This table reports the lattice parameter a and density of 8 crystals of space group F-43m that contain cadmium, calculated with PBE using SIESTA. Unlike the other columns, the mean atomic mass comes from the formula alone, not from the calculations.

<table>
<tr><th>crystal</th><th>a (Å)</th><th>mean atomic mass (u)</th><th>density (g/cm³)</th></tr>
<tr><td>BaCdFeH6</td><td>7.3805</td><td>34.63</td><td>5.1</td></tr>
<tr><td>LaCdCuPt</td><td>6.9777</td><td>127.49</td><td>10.0</td></tr>
<tr><td>LaCdCuPd</td><td>6.9814</td><td>105.32</td><td>8.2</td></tr>
<tr><td>LaCdCuAu</td><td>7.0742</td><td>127.96</td><td>9.6</td></tr>
<tr><td>NaGaCd2</td><td>7.0549</td><td>79.38</td><td>6.0</td></tr>
<tr><td>Mg2TlCd</td><td>7.3288</td><td>91.35</td><td>6.2</td></tr>
<tr><td>LiCd2Ge</td><td>6.8104</td><td>76.10</td><td>6.4</td></tr>
<tr><td>Cr4CdFeS8</td><td>10.1829</td><td>45.19</td><td>4.0</td></tr>
</table>

Crystals with a higher density tend to have a smaller lattice parameter a. This does not hold for LaCdCuAu compared with LiCd2Ge. With a higher density, 9.6 g/cm³ versus 6.4 g/cm³, LaCdCuAu nonetheless has a larger lattice parameter a, 7.0742 Å versus 6.8104 Å. Across the table, the lattice parameter a ranges from 6.8104 Å for LiCd2Ge to 10.1829 Å for Cr4CdFeS8.